**Crystals that contain nitrogen: mean nearest-neighbour distance, formation energy and density**

Below are 10 crystals that contain nitrogen. Their mean nearest-neighbour distance, formation energy and density were calculated with r2SCAN+D3(BJ). The program was VASP 6.6.1.

<table>
<tr><th>crystal</th><th>mean nearest-neighbour distance (Å)</th><th>formation energy (eV/atom)</th><th>density (g/cm³)</th></tr>
<tr><td>AlB3N4 (C2/m)</td><td>1.49</td><td>−1.06</td><td>2.4</td></tr>
<tr><td>ScAuIN (R3m)</td><td>2.49</td><td>−0.66</td><td>8.4</td></tr>
<tr><td>ScB7N8 (P-6m2)</td><td>1.55</td><td>−0.40</td><td>2.5</td></tr>
<tr><td>B6SbN5 (Amm2)</td><td>1.50</td><td>−0.36</td><td>3.4</td></tr>
<tr><td>InB3N4 (Imm2)</td><td>1.52</td><td>−0.20</td><td>3.7</td></tr>
<tr><td>Al3B3As2N4 (P3m1)</td><td>1.84</td><td>−0.20</td><td>3.4</td></tr>
<tr><td>ScB5N6 (P-6m2)</td><td>1.58</td><td>−0.17</td><td>2.5</td></tr>
<tr><td>InN (wurtzite)</td><td>2.16</td><td>−0.17</td><td>6.9</td></tr>
<tr><td>Ga8P3N5 (P3m1)</td><td>2.05</td><td>0.02</td><td>4.5</td></tr>
<tr><td>B6SbN5 (P-6m2)</td><td>1.64</td><td>0.68</td><td>3.1</td></tr>
</table>

As a rule, a higher density goes with a larger mean nearest-neighbour distance in this table. The tendency does not hold for B6SbN5 (Amm2) and ScB5N6. The density of B6SbN5 (Amm2) is 3.4 g/cm³, that of ScB5N6 is 2.5 g/cm³. The mean nearest-neighbour distance of B6SbN5 (Amm2) is 1.50 Å, that of ScB5N6 is 1.58 Å, so it is smaller for B6SbN5 (Amm2). The highest density in the table belongs to ScAuIN, at 8.4 g/cm³. The lowest belongs to AlB3N4, at 2.4 g/cm³. 7 crystals in the table contain boron. Their mean density is 3.0 g/cm³. The mean for the others is 6.6 g/cm³.